Crystals with the rock-salt structure: calculated lattice parameter a and density

The table lists the lattice parameter a and density of 10 crystals with the rock-salt structure, calculated with PBEsol in VASP. Values of mean atomic mass follow from each formula and are not outputs of the calculations.

\begin{tabular}{lrrr}
\hline
crystal & a (Å) & density (g/cm³) & mean atomic mass (u) \\
\hline
InSb & 6.038 & 7.1 & 118.29 \\
SrCl & 5.918 & 3.9 & 61.54 \\
LaS & 5.804 & 5.8 & 85.48 \\
InAs & 5.659 & 7.0 & 94.87 \\
CuI & 5.597 & 7.2 & 95.22 \\
InP & 5.458 & 5.9 & 72.90 \\
ScAs & 5.418 & 5.0 & 59.94 \\
WGe & 5.101 & 12.8 & 128.24 \\
PtRh & 5.094 & 15.0 & 149.00 \\
TiB & 4.490 & 4.3 & 29.34 \\
\hline
\end{tabular}

The largest lattice parameter a in the table belongs to InSb (6.038 Å), the smallest to TiB (4.490 Å). The data give no sign of a clear connection between density and lattice parameter a. Replacing one element by the next in its group raises the lattice parameter a at each step: InP 5.458 Å, InAs 5.659 Å, InSb 6.038 Å.